Calculated values of minimum direct gap, ionisation energy and electron affinity follow for 8 films with (100) faces that contain oxygen. Method: revPBE. Program: GPAW 26.7.0. Relaxation of the structures was done first, with PBE.

```
crystal	crystal structure	film	minimum direct gap (eV)	ionisation energy (eV)	electron affinity (eV)
YClO(100)	P4/nmm	9.8 Å	4.6	5.829	1.6
ZrO2(100)	P4_2/nmc	9.1 Å	3.1	4.917	2.0
Mg3ZnO4(100)	I4/mmm	10.7 Å	2.9	4.594	2.2
Al2O3(100)	C2/m	5.8 Å	4.3	6.847	2.6
HfO2(100)	Pca2_1	10.5 Å	4.2	6.887	2.6
MgSiO3(100)	C2/m	18.8 Å	4.7	7.578	3.1
TiO2(100)	Pbcn	6.9 Å	2.6	7.675	5.1
GeO2(100)	rutile	11.2 Å	1.9	8.165	6.3
```

The electron affinity ranges from 1.6 eV for YClO(100) to 6.3 eV for GeO2(100). On the whole, the ionisation energy is higher where the electron affinity is larger. Mg3ZnO4(100) and YClO(100) are an exception. The electron affinity of Mg3ZnO4(100), 2.2 eV, exceeds that of YClO(100), 1.6 eV, yet the ionisation energy of Mg3ZnO4(100) is lower: 4.594 eV against 5.829 eV.